**Maximum atomic spin moments of crystals that contain platinum**

Below are 11 crystals that contain platinum. The columns give their maximum atomic spin moments. These values come from r2SCAN calculations in the unnamed plane-wave code. The crystal structures were relaxed beforehand with PBE. The mean atomic mass is a property of the formula. The calculations do not produce it.

<table>
<tr><th>crystal</th><th>structure</th><th>mean atomic mass (u)</th><th>max. spin moment of an atom (μB)</th></tr>
<tr><td>Fe2Pd3Pt3</td><td>Fmm2</td><td>127.0</td><td>3.47</td></tr>
<tr><td>FePdPt</td><td>Cm</td><td>119.1</td><td>3.44</td></tr>
<tr><td>Fe2NiPdPt2</td><td>P1</td><td>111.2</td><td>3.33</td></tr>
<tr><td>Fe4Ni3PdPt4</td><td>P1</td><td>107.2</td><td>3.29</td></tr>
<tr><td>FeNi4Pt2</td><td>R-3m</td><td>97.3</td><td>3.16</td></tr>
<tr><td>Fe3NiPt</td><td>P2/m</td><td>84.3</td><td>3.08</td></tr>
<tr><td>Fe3Co2Pt</td><td>Cmmm</td><td>80.1</td><td>3.17</td></tr>
<tr><td>FeNi6Pt</td><td>P4/mmm</td><td>75.4</td><td>3.17</td></tr>
<tr><td>Fe2Ni9Pt</td><td>P-3m1</td><td>69.6</td><td>3.21</td></tr>
<tr><td>Cs4PtRuF12</td><td>P-3m1</td><td>58.7</td><td>1.20</td></tr>
<tr><td>Na4CrPtF12</td><td>R-3m</td><td>31.5</td><td>1.69</td></tr>
</table>

The largest maximum atomic spin moment belongs to Fe2Pd3Pt3, with 3.47 μB. The smallest belongs to Cs4PtRuF12, with 1.20 μB. Crystals with a larger maximum atomic spin moment mostly have a higher mean atomic mass as well. This is a tendency, not a strict rule. An exception: Fe2Ni9Pt has a maximum atomic spin moment of 3.21 μB, above the 3.16 μB of FeNi4Pt2. Its mean atomic mass, 69.6 u, is lower than the 97.3 u of FeNi4Pt2. 4 crystals contain palladium. Their mean maximum atomic spin moment is 3.38 μB. The mean for the others is 2.67 μB.